## Table of surface energy and work function for films with (100) faces

For 21 films with (100) faces, I computed the surface energy and work function with GPAW at the PBEsol level, and the results are collected in the following table.

```
crystal,crystal structure,film,surface energy (J/m²),work function (eV)
TiTaSi2(100),Immm,3.5 Å,2.25,3.73
HfSi2(100),Fddd,3.8 Å,2.06,3.75
Zr3Cu2Rh(100),Cmmm,9.1 Å,1.75,3.78
MgHg2(100),I4/mmm,9.5 Å,0.66,4.03
Ta5Nb(100),P2/m,11.4 Å,2.93,4.06
Ta2Se(100),P4/nmm,8.4 Å,2.14,4.11
CaIn(100),I4/mmm,3.6 Å,0.97,4.12
WMo5(100),P2/m,8.2 Å,3.45,4.13
Al2Cd(100),Immm,4.3 Å,0.96,4.34
SrCu2O3(100),Pmmn,3.9 Å,0.98,4.54
Co2Pd(100),Immm,5.2 Å,2.34,4.55
CoPdGe2(100),Pmn2_1,8.5 Å,1.69,4.58
NbAs(100),I4_1md,8.6 Å,2.59,4.63
RuAsP(100),Pmn2_1,4.4 Å,1.80,4.63
Al3Cu2Ir(100),Cmmm,4.2 Å,1.46,4.70
NiPdSi2(100),Pmn2_1,8.5 Å,1.82,4.80
NiPtSi2(100),Pmn2_1,10.5 Å,1.87,4.95
Rh5Ru(100),C2/m,11.3 Å,2.66,5.05
PtSi(100),Pnma,5.6 Å,1.73,5.18
Ni4WMo(100),C2/m,3.8 Å,3.03,5.21
Ni3Ru(100),Pmmn,8.2 Å,2.33,5.25
```

The work function does not follow the surface energy in any evident way here. Zr3Cu2Rh(100) and PtSi(100) have nearly the same surface energy (1.75 J/m² and 1.73 J/m²), yet their work functions differ clearly: 3.78 eV against 5.18 eV.